# Calculated volume per atom, minimum optical phonon frequency and maximum zone-centre phonon frequency without LO shift for crystals that contain boron

The table lists volume per atom, minimum optical phonon frequency and maximum zone-centre phonon frequency without LO shift for 9 crystals that contain boron, all calculated with GFN1-xTB in tblite.

| crystal | structure | volume per atom (Å³) | min. optical phonon at Γ (cm⁻¹) | max. phonon at Γ, no LO shift (cm⁻¹) |
|---|---|---|---|---|
| In5B2As3P4 | R3m | 22.87 | -46.1 | 583.72 |
| Ga4BAs5 | R3m | 22.13 | 36.0 | 587.50 |
| InB3P4 | P-4m2 | 15.03 | -82.7 | 706.57 |
| GaIn3BN5 | R3m | 14.00 | -305.6 | 1037.11 |
| InB7As3P5 | Cm | 13.83 | -116.2 | 745.85 |
| Ga2In3BN6 | P3m1 | 13.68 | -256.9 | 971.79 |
| B2PN | Cmm2 | 12.74 | -167.2 | 1183.47 |
| AlB5P3N3 | Amm2 | 12.53 | -316.7 | 1451.64 |
| B6AsN5 | R32 | 10.17 | -208.6 | 1385.48 |

Looking down the minimum optical phonon frequency column, the values run from -316.7 cm⁻¹ for AlB5P3N3 to 36.0 cm⁻¹ for Ga4BAs5. Sorting by minimum optical phonon frequency roughly reverses the order by maximum zone-centre phonon frequency without LO shift, with a higher minimum optical phonon frequency usually meaning a lower maximum zone-centre phonon frequency without LO shift. Compared with Ga2In3BN6, B2PN has a higher minimum optical phonon frequency, -167.2 cm⁻¹ against -256.9 cm⁻¹, and nevertheless a higher maximum zone-centre phonon frequency without LO shift, 1183.47 cm⁻¹ against 971.79 cm⁻¹. Among the 5 crystals that contain nitrogen, the mean minimum optical phonon frequency comes to -251.0 cm⁻¹, while the others have a mean of -52.2 cm⁻¹. Where the table lists a negative phonon frequency, read it as imaginary. Such a mode means that this form of the structure is not stable.